## Computed formation energy, mean nearest-neighbour distance and density across crystals that contain indium

For 13 crystals that contain indium we calculated the formation energy, mean nearest-neighbour distance and density with PET-OMAD-S in UPET, and the results are in the table below.

```json
[
  {"crystal": "InBi3N4", "structure": "I4/mmm", "formation energy (eV/atom)": 0.5942, "mean nearest-neighbour distance (Å)": 2.41, "density (g/cm³)": 10.68},
  {"crystal": "InCu2", "structure": "P-3m1", "formation energy (eV/atom)": 0.2102, "mean nearest-neighbour distance (Å)": 2.58, "density (g/cm³)": 8.79},
  {"crystal": "In3AsN2", "structure": "I-4m2", "formation energy (eV/atom)": 0.0700, "mean nearest-neighbour distance (Å)": 2.26, "density (g/cm³)": 6.47},
  {"crystal": "In4B2AsP5", "structure": "Pm", "formation energy (eV/atom)": -0.0124, "mean nearest-neighbour distance (Å)": 2.24, "density (g/cm³)": 4.85},
  {"crystal": "GaIn2Sb2P", "structure": "I-4m2", "formation energy (eV/atom)": -0.1065, "mean nearest-neighbour distance (Å)": 2.62, "density (g/cm³)": 5.42},
  {"crystal": "GaInN2", "structure": "R3m", "formation energy (eV/atom)": -0.2356, "mean nearest-neighbour distance (Å)": 1.99, "density (g/cm³)": 6.57},
  {"crystal": "Al2GaIn3As6", "structure": "P3m1", "formation energy (eV/atom)": -0.2689, "mean nearest-neighbour distance (Å)": 2.52, "density (g/cm³)": 4.98},
  {"crystal": "In2Pt8P", "structure": "P4/mmm", "formation energy (eV/atom)": -0.4257, "mean nearest-neighbour distance (Å)": 2.63, "density (g/cm³)": 17.56},
  {"crystal": "In5AuSe8", "structure": "F-43m", "formation energy (eV/atom)": -0.4260, "mean nearest-neighbour distance (Å)": 2.63, "density (g/cm³)": 6.42},
  {"crystal": "InBiS3", "structure": "R3c", "formation energy (eV/atom)": -0.4606, "mean nearest-neighbour distance (Å)": 2.60, "density (g/cm³)": 5.71},
  {"crystal": "AlInSe3", "structure": "P6_3/mmc", "formation energy (eV/atom)": -0.5466, "mean nearest-neighbour distance (Å)": 2.55, "density (g/cm³)": 5.24},
  {"crystal": "YAlInN3", "structure": "Imm2", "formation energy (eV/atom)": -0.8651, "mean nearest-neighbour distance (Å)": 2.17, "density (g/cm³)": 6.40},
  {"crystal": "YScIn2N4", "structure": "Pm", "formation energy (eV/atom)": -0.8879, "mean nearest-neighbour distance (Å)": 2.30, "density (g/cm³)": 6.89}
]
```

We see no clear connection between the density and the mean nearest-neighbour distance here.

Keep in mind that these calculations say nothing about whether every crystal here can be made. Some are known only on paper.